Band gaps computed for crystals that contain aluminium

For 11 crystals that contain aluminium I have put together the band gaps below. None of these numbers are measured. They come from WC calculations run in FLEUR MaX-R8.1. The structures were not relaxed with the same method. That step had been done with r2SCAN beforehand. Unlike the other columns, the mean atomic mass is simply worked out from the formula and is not a computed result.

| crystal | structure | mean atomic mass (u) | band gap (eV) |
|---|---|---|---|
| AlN | R3m | 20.5 | 3.749 |
| YAlN2 | C2/m | 36.0 | 0.816 |
| AlW2Mo | Imm2 | 122.7 | 0.000 |
| AlCu2 | I4/mmm | 51.4 | 0.000 |
| Sc4AlN5 | I4/m | 27.7 | 0.231 |
| Sc2AlN3 | I4/mmm | 26.5 | 0.216 |
| AlGa2Sb3 | P3m1 | 88.6 | 0.186 |
| Al5In3 | P2/m | 59.9 | 0.000 |
| ScAlO3 | R-3c | 24.0 | 3.988 |
| AlCuPt | Imma | 95.2 | 0.000 |
| Al3Cu | Cu3Au type | 36.1 | 0.000 |

The mean atomic mass and the band gap mostly move in opposite directions here, with a higher mean atomic mass usually meaning a smaller band gap. The tendency does not hold for AlGa2Sb3 and Al3Cu. Although AlGa2Sb3 has a higher mean atomic mass (88.6 u against 36.1 u), its band gap (0.186 eV) is larger than that of Al3Cu (0.000 eV).